Density, formation energy and volume per atom for a set of crystals that contain titanium

For 7 crystals that contain titanium, the density, formation energy and volume per atom below were computed with r2SCAN using the unnamed code. The mean atomic mass follows directly from the formula.

| crystal | structure | density (g/cm³) | mean atomic mass (u) | formation energy (eV/atom) | volume per atom (Å³) |
|---|---|---|---|---|---|
| MgTiO3 | R-3 | 3.9 | 24.03 | -3.244 | 10.232 |
| Ti2Al5Mo | P4/mmm | 4.4 | 40.82 | -0.368 | 15.488 |
| Ti5Nb | Cm | 5.3 | 55.37 | 0.047 | 17.441 |
| Zr2HfTiSi8 | Cm | 5.5 | 52.79 | -0.594 | 15.989 |
| TiSiGe | P2/c | 5.5 | 49.53 | -0.448 | 14.887 |
| TiAl6Ru3 | Amm2 | 6.0 | 51.30 | -0.610 | 14.083 |
| TiAu | P4/nmm | 12.1 | 122.42 | -0.481 | 16.828 |

The mean atomic mass mostly rises with the volume per atom: a larger volume per atom tends to come with a higher mean atomic mass. Compare Ti2Al5Mo and TiAl6Ru3: the volume per atom is 15.488 Å³ against 14.083 Å³, so larger for Ti2Al5Mo, but the mean atomic mass of Ti2Al5Mo, 40.82 u, is lower than the 51.30 u of TiAl6Ru3. The largest volume per atom belongs to Ti5Nb (17.441 Å³), the smallest to MgTiO3 (10.232 Å³).